Table of band gap and maximum atomic spin moment for crystals of three elements

Calculations with MS2 in VASP supplied the band gap and maximum atomic spin moment of the 9 crystals of three elements shown in the table. The geometries used here come from an earlier relaxation with r2SCAN. The mean atomic mass is given by the composition alone and requires no calculation of the crystal.

<table>
<tr><th>crystal</th><th>structure</th><th>band gap (eV)</th><th>mean atomic mass (u)</th><th>max. spin moment of an atom (μB)</th></tr>
<tr><td>ZrMnO3</td><td>R3c</td><td>2.60</td><td>39</td><td>4.4</td></tr>
<tr><td>TiMnO3</td><td>R-3</td><td>1.76</td><td>30</td><td>4.4</td></tr>
<tr><td>MnCr2O4</td><td>spinel</td><td>1.73</td><td>32</td><td>4.4</td></tr>
<tr><td>MnCuO2</td><td>P-1</td><td>1.09</td><td>38</td><td>3.6</td></tr>
<tr><td>MnSnO3</td><td>R-3</td><td>0.48</td><td>44</td><td>4.5</td></tr>
<tr><td>FeNi2O4</td><td>spinel</td><td>0.00</td><td>34</td><td>1.5</td></tr>
<tr><td>TiCoGe</td><td>P-62m</td><td>0.00</td><td>60</td><td>0.9</td></tr>
<tr><td>Co4NiGe</td><td>P-6m2</td><td>0.00</td><td>61</td><td>1.8</td></tr>
<tr><td>Ti2CoO4</td><td>spinel</td><td>0.00</td><td>31</td><td>2.5</td></tr>
</table>

Averaged over the 5 crystals that contain manganese, the band gap is 1.53 eV, compared with 0.00 eV for the remaining entries. In most pairs of crystals, the one whose maximum atomic spin moment is larger also has the larger band gap. One departure from the trend concerns MnSnO3 and ZrMnO3. The maximum atomic spin moment is 4.5 μB for MnSnO3 and 4.4 μB for ZrMnO3, while the band gap is 0.48 eV and 2.60 eV respectively, so the band gap of MnSnO3 is smaller.